The table covers 10 point defects in crystals that contain germanium. Each row gives distance to the site's neighbours and change in volume per atom as calculated with PBEsol, using the unnamed code.

```
crystal    crystal structure                                              defect  mean distance to neighbours (Å)  change in volume (%)
MoSiGe                  I4mm                          Al-doped, cell of 27 atoms                             2.68                 0.555
Ti4Co7Ge6              Im-3m                          Ga-doped, cell of 34 atoms                             2.41                −0.004
Ge3Sn                   P3m1                                              25% Sb                             2.66                 0.749
Ge3N4                 P6_3/m                                             3.12% O                             1.92                 0.943
Ge                   diamond                                            6.25% Li                             2.74                −1.441
Si9Ge                     Cm                          Co-doped, cell of 30 atoms                             2.20                −1.598
Mo3Si5Ge                Fmm2                          Sb-doped, cell of 27 atoms                             2.71                 2.730
NiPtGe                  Pmmn                                            8.33% Cu                             2.66                 0.395
ThNi2Ge2              I4/mmm  5.56% Sb, +0.75% biaxial strain in the (001) plane                             2.57                 0.749
Ni8Si7Ge                  Cm                                            6.25% Ag                             2.58                 2.293
```

Of all the crystals here, Sb-doped Mo3Si5Ge comes out with the largest change in volume per atom (2.730 %), while Co-doped Si9Ge has the smallest (−1.598 %). In this table, the distance to the site's neighbours does not follow the change in volume per atom in any clear way.